For 11 crystals of space group R3m, the formation energy, volume per atom and density were calculated with PBE in VASP. The values are given below. Values of mean atomic mass follow directly from the chemical formula.

```
crystal	formation energy (eV/atom)	mean atomic mass (u)	volume per atom (Å³)	density (g/cm³)
Si3Ge3C2	0.45	40.77	16.286	4.16
Y4GaN5	-1.18	49.54	17.136	4.80
Y2Sc2AlN5	-1.57	36.47	12.187	4.97
AlIn4Sb4As	-0.14	104.82	33.791	5.15
Y2Sc2GaN5	-1.38	40.75	12.443	5.44
CdHgAsCl	-0.28	105.84	31.702	5.54
Y2Sc2InN5	-1.35	45.26	13.100	5.74
In4AuSb5	-0.05	126.50	35.004	6.00
Zn5Hg2Te6S	-0.36	108.98	30.144	6.00
GeSn6C9	1.01	55.81	15.267	6.07
Ta4Ge3	0.09	134.53	17.382	12.85
```

Of all entries, the volume per atom is largest for In4AuSb5, at 35.004 Å³, and smallest for Y2Sc2AlN5, at 12.187 Å³. Crystals with a higher mean atomic mass mostly have a larger volume per atom as well. An exception is Ta4Ge3: its mean atomic mass is higher than that of AlIn4Sb4As (134.53 u against 104.82 u), yet its volume per atom is smaller (17.382 Å³ against 33.791 Å³). Split by whether they contain scandium, the crystals give mean volumes per atom of 12.577 Å³ (3 crystals) and 24.589 Å³ (the rest). Y2Sc2AlN5 12.187 Å³, Y2Sc2GaN5 12.443 Å³, Y2Sc2InN5 13.100 Å³: one element moves down its group of the periodic table, and the volume per atom increases each time.